Collected below are the minimum optical phonon frequency and density of 15 crystals that contain magnesium, obtained from MACE-MPA-0+D3(BJ) calculations carried out with MACE. Unlike the other columns, the mean atomic mass requires no calculation, since it is fixed by the formula.

```
crystal     structure  min. optical phonon at Γ (cm⁻¹)  mean atomic mass (u)  density (g/cm³)
MgCu2GeTe4        I-4                            45.57                 91.80            5.428
MgZnTe2          P3m1                            36.82                 86.22            4.617
MgZnTe2         P-4m2                            45.60                 86.22            4.635
MgZnI2Br2        Pmm2                            28.94                 83.88            4.217
MgTe           P6_3mc                            26.99                 75.95            3.833
Lu2MgO4        I4/mmm                          -123.62                 62.61            9.249
MgSe           P6_3mc                            41.46                 51.64            3.286
MgCdCl4          P2/c                            41.74                 46.42            3.330
MgZn3Cd2O6         Cm                            51.34                 45.10            5.584
CaMgPBr           R3m                            81.03                 43.82            3.053
MgSnN2           P3m1                           115.45                 42.76            5.021
Cs2MgS2O6        R-3m                            86.36                 40.93            4.050
MgSnO3            R32                           189.63                 38.20            5.567
Mg4HfSiO8       F-43m                           145.11                 30.84            4.847
MgO            P6_3mc                           112.75                 20.15            2.820
```

The highest minimum optical phonon frequency in the table, 189.63 cm⁻¹, belongs to MgSnO3, whereas Lu2MgO4 has the lowest, -123.62 cm⁻¹. The table shows a general tendency for the minimum optical phonon frequency to decrease with increasing mean atomic mass, even if individual crystals depart from it. A comparison of MgCu2GeTe4 with Lu2MgO4 runs the other way. With 91.80 u against 62.61 u, the mean atomic mass of MgCu2GeTe4 is higher, while its minimum optical phonon frequency, 45.57 cm⁻¹ against -123.62 cm⁻¹, is higher.

By convention, the table lists imaginary phonon frequencies as negative numbers. A structure that shows one is therefore not stable in the form in which it was computed.